The table lists the calculated density and density of states near the Fermi level of 8 crystals of space group Cmmm, obtained with PBEsol in VASP. Mean atomic masses are taken from the formulas, not from the calculations.

```
crystal	mean atomic mass (u)	density (g/cm³)	DOS within 0.2 eV of the Fermi level (states/eV per atom)
Li3SbTe4	81.62	5.48	0.21
AuPt3	195.55	21.02	1.16
MnCrF4	30.49	4.05	0.36
AgSn3	116.00	8.07	0.41
RhWS2O2	63.81	7.54	0.52
MgAl3	26.31	2.49	0.39
NbSeO	62.63	6.39	0.53
AlWS4	56.51	5.05	0.59
```

As a tendency, a higher density is found together with a higher mean atomic mass. One exception is Li3SbTe4, whose mean atomic mass (81.62 u) is higher than that of RhWS2O2 (63.81 u) while its density (5.48 g/cm³) is lower than that of RhWS2O2 (7.54 g/cm³). Li3SbTe4 is less dense than RhWS2O2 despite its heavier atoms because they take up more room, 24.7 Å³ per atom against 14.0 Å³. In the table, the highest density belongs to AuPt3 (21.02 g/cm³) and the lowest density to MgAl3 (2.49 g/cm³).